## Films with (001) faces compared by mean nearest-neighbour distance and work function

Listed below are 13 films with (001) faces together with their mean nearest-neighbour distance and work function, as calculated in Quantum ESPRESSO 7.5 at the PBEsol level.

```
crystal       crystal structure                     film  mean nearest-neighbour distance (Å)  work function (eV)
Mo(001)                     bcc                    6.3 Å                                 2.59                 4.0
MnAu2(001)               I4/mmm                    8.6 Å                                 2.74                 4.9
Sr2AuC(001)                   –  10 Å, Au at the surface                                 2.65                 2.9
CuS2(001)                  Pa-3                    8.6 Å                                 2.15                 5.2
AuPt3(001)                 C2/c                    4.6 Å                                 2.72                 5.8
FeB(001)                   Pnma                    5.9 Å                                 1.89                 4.8
Fe(001)                     bcc                   10.1 Å                                 2.41                 4.0
W2MoSi6(001)               C222                   19.8 Å                                 2.51                 4.3
Fe4Co(001)               I4/mmm                    7.0 Å                                 2.42                 4.0
Hf2Au(001)               I4/mmm                   17.3 Å                                 2.93                 4.1
LaBi(001)             rock salt                   19.7 Å                                 3.25                 3.9
MoGeAs(001)                   –   8 Å, As at the surface                                 2.68                 4.8
Ta(001)                     bcc                    4.9 Å                                 2.72                 3.8
```

The largest mean nearest-neighbour distance in the table belongs to LaBi(001), at 3.25 Å, and the smallest to FeB(001), at 1.89 Å. Knowing the work function of a crystal here tells us little about its mean nearest-neighbour distance.